For this exercise we calculated the effective electron masses of 8 crystals that contain indium with LDA, using FLEUR, and collected the results in the table. Each crystal structure was first relaxed with PBE, and the calculations started from these geometries. No calculation is behind the mean atomic mass. The formula of each crystal determines it.

\begin{tabular}{lrrr}
\hline
crystal & structure & mean atomic mass (u) & electron mass (mₑ) \\
\hline
InTlTe2 & I4/mcm & 144 & 0.2 \\
In2O3 & R-3c & 56 & 0.1 \\
GaInCu2O4 & P-3m1 & 47 & 0.4 \\
ScInN2 & P3m1 & 47 & 0.2 \\
GaInO3 & R3c & 47 & 0.2 \\
Sc3In2N5 & C2/m & 43 & 0.6 \\
AlInCu2O4 & P-3m1 & 42 & 0.5 \\
ScAlInN3 & Imm2 & 38 & 0.5 \\
\hline
\end{tabular}

The effective electron mass ranges from 0.1 mₑ for In2O3 to 0.6 mₑ for Sc3In2N5. Compare the mean atomic mass with the effective electron mass: where the first is higher, the second is usually smaller. A counterexample is found in Sc3In2N5 and ScAlInN3: 43 u against 38 u in mean atomic mass, so Sc3In2N5 has the higher mean atomic mass, but 0.6 mₑ against 0.5 mₑ in effective electron mass, so its effective electron mass is larger.